# Computed minimum direct gaps for a set of crystals of four elements

What follows is a table of minimum direct gaps for 11 crystals of four elements, computed with VASP 6.6.1 at the G0W0@PBE level. Structural relaxation was done in a separate, earlier step with PBEsol, and the values here were computed on the resulting structures. The mean atomic mass is included for reference and comes from the formula, not from the calculations.

```
crystal      structure  mean atomic mass (u)  minimum direct gap (eV)
Rb2KTaO8         I-42m                 43.25                     6.39
ScAlB2N4          P3m1                 18.70                     3.14
ZnCdSn2O6           R3                 51.12                     2.67
AlInCu2O4        P-3m1                 41.61                     2.60
Al2InAs2P        I-4m2                 58.27                     1.97
Zr2AuRhSn2         R3m                119.96                     1.42
Sr2TiBr2N2      I4/mmm                 58.70                     1.29
Al5InSb2As4       Pmm2                 66.08                     1.27
YAlIn2N4            Pm                 50.19                     1.26
Al4Bi2SbP         Pmm2                 84.83                     0.75
ZnAg2SnS4        I-42m                 66.01                     0.72
```

Of all entries, Rb2KTaO8 has the largest minimum direct gap, at 6.39 eV, while ZnAg2SnS4 has the smallest minimum direct gap, at 0.72 eV. Looking at the mean atomic mass and the minimum direct gap side by side, one tends to fall as the other rises: a higher mean atomic mass mostly comes with a smaller minimum direct gap. An example that runs the other way is Zr2AuRhSn2, whose mean atomic mass of 119.96 u is higher than the 50.19 u of YAlIn2N4, while its minimum direct gap, 1.42 eV, is larger than the 1.26 eV found for YAlIn2N4. Splitting the table into the 3 crystals that contain oxygen and all others gives mean minimum direct gaps of 3.89 eV and 1.48 eV, respectively.